### Computed elastic constant C44, shear modulus and maximum zone-centre phonon frequency without LO shift of crystals that contain indium

Below are 19 crystals that contain indium with their elastic constant C44, shear modulus and maximum zone-centre phonon frequency without LO shift. All values are calculated: PET-MAD-S 1.6, run in UPET 0.3.1.

\begin{tabular}{lrrr}
\hline
crystal & C44 (GPa) & shear modulus (GPa) & max. phonon at Γ, no LO shift (cm⁻¹) \\
\hline
NaInICl (P4/mmm) & 3 & 7 & 173.05 \\
Li4InGe (P-6m2) & 4 & 14 & 391.42 \\
GaInSe2 (R3m) & 11 & 16 & 185.11 \\
Na2InBr2Cl (P3m1) & 15 & 11 & 197.57 \\
YAl2InN4 (P3m1) & 17 & 42 & 835.52 \\
InPd2 (P6\_3/mmc) & 19 & 31 & 200.61 \\
Al2In3Sb4P (R3m) & 22 & 23 & 352.46 \\
InP (wurtzite) & 24 & 30 & 322.12 \\
LaIn2Sn (P4/mmm) & 28 & 25 & 129.97 \\
AlGaIn4P6 (P3m1) & 29 & 35 & 441.86 \\
ZnInAg6 (P4/mmm) & 38 & 22 & 156.76 \\
GaInAs2 (P-4m2) & 42 & 32 & 238.65 \\
InPt6As (P4/mmm) & 45 & 38 & 173.74 \\
ScIn5N6 (P31m) & 49 & 53 & 579.02 \\
LaScInN3 (I4mm) & 63 & 69 & 568.71 \\
ScInO3 (P6\_3/mmc) & 66 & 63 & 685.45 \\
InAlN2 (R3m) & 68 & 83 & 731.94 \\
GaInN2 (P-4m2) & 112 & 77 & 626.99 \\
AlInO3 (P6\_3/mmc) & 125 & 99 & 798.97 \\
\hline
\end{tabular}

A higher elastic constant C44 tends to go with a higher shear modulus, though not in every case. Compare ZnInAg6 and YAl2InN4. The elastic constant C44 of ZnInAg6 is higher (38 GPa against 17 GPa), but its shear modulus, 22 GPa, is lower than that of YAl2InN4, 42 GPa. Of all entries, AlInO3 has the highest elastic constant C44 (125 GPa) and NaInICl the lowest (3 GPa).